Calculated lattice parameter a, band gap and formation energy across crystals with the zinc-blende structure

For 7 crystals with the zinc-blende structure, the table reports lattice parameter a, band gap and formation energy. All entries come from PBE+D3(BJ) calculations run in CP2K.

```
crystal,a (Å),band gap (eV),formation energy (eV/atom)
GaN,4.5369,1.6,-0.5870
GaP,5.4564,1.6,-0.4513
GaAs,5.7008,0.3,-0.3152
GaBi,6.3898,0.0,0.0554
GaSb,6.1600,0.0,-0.1285
BiSb,7.0817,0.0,0.3653
CuBr,5.6741,0.5,-0.3637
```

BiSb has the largest lattice parameter a in the table, at 7.0817 Å, and GaN the smallest, at 4.5369 Å. Every crystal holds the same rank in formation energy as in lattice parameter a. For GaN 4.5369 Å, GaP 5.4564 Å, GaAs 5.7008 Å, GaSb 6.1600 Å, GaBi 6.3898 Å, where one element moves down its group, the lattice parameter a goes up at every step.